**Electron affinity, band gap and ionisation energy computed for a set of films with (11-20) faces**

The table lists 20 films with (11-20) faces with their electron affinity, band gap and ionisation energy. We calculated these values with HSE06, using VASP 6.6.1. All structures had been relaxed with PBE before these calculations.

| crystal | crystal structure | film | electron affinity (eV) | band gap (eV) | ionisation energy (eV) |
|---|---|---|---|---|---|
| MgPbSeS(11-20) | R3m | 6.1 Å | 3.6 | 1.4 | 4.989 |
| MgCdTe2(11-20) | R3m | 9.3 Å | 3.5 | 2.6 | 6.105 |
| YAl3N4(11-20) | P3m1 | 8.2 Å | 2.1 | 3.1 | 5.204 |
| Pb2SeS(11-20) | R-3m | 4.3 Å | 3.0 | 2.3 | 5.286 |
| Al2InSb2As(11-20) | P3m1 | 4.4 Å | 3.5 | 2.1 | 5.610 |
| Al2AsP(11-20) | P3m1 | 7.9 Å | 3.6 | 2.5 | 6.121 |
| Cd2TeSe(11-20) | P3m1 | 9.1 Å | 3.9 | 2.2 | 6.119 |
| Sc3Al2InN6(11-20) | – | 9 Å, In at the surface | 2.9 | 1.4 | 4.330 |
| GeSnTeSe(11-20) | R3m | 6.4 Å | 4.1 | 0.9 | 5.060 |
| Li4SeS(11-20) | R-3m | 4.2 Å | 1.7 | 4.1 | 5.838 |
| Na3ICl2(11-20) | P-3m1 | 8.5 Å | 2.0 | 4.4 | 6.362 |
| AlIn4As2P3(11-20) | R3m | 4.2 Å | 3.3 | 2.5 | 5.817 |
| Pb3TeSeS(11-20) | P3m1 | 4.4 Å | 3.1 | 2.2 | 5.274 |
| SiGe(11-20) | R-3m | 9.9 Å, H-capped | 3.3 | 1.6 | 4.963 |
| Mg4TeSe3(11-20) | R3m | 6.5 Å | 3.1 | 3.1 | 6.249 |
| SnPbTe2(11-20) | R-3m | 4.6 Å | 3.5 | 1.4 | 4.936 |
| InAlN2(11-20) | P3m1 | 6.7 Å | 4.0 | 2.1 | 6.089 |
| Hg2TeSe(11-20) | P3m1 | 6.9 Å | 4.2 | 1.6 | 5.864 |
| AlGaPN(11-20) | P3m1 | 7.0 Å | 3.4 | 2.3 | 5.699 |
| ZnCdHgSe3(11-20) | P3m1 | 4.3 Å | 3.7 | 2.5 | 6.242 |

Crystals with a higher ionisation energy tend to have a larger band gap. The trend is not strict. Cd2TeSe(11-20) and YAl3N4(11-20) form an exception. Cd2TeSe(11-20) leads in ionisation energy, with 6.119 eV against 5.204 eV. Its band gap is smaller nonetheless, with 2.2 eV against 3.1 eV. Consider Li4SeS(11-20) and AlIn4As2P3(11-20). Their ionisation energies are close (5.838 eV and 5.817 eV). Their band gaps are clearly different (4.1 eV and 2.5 eV).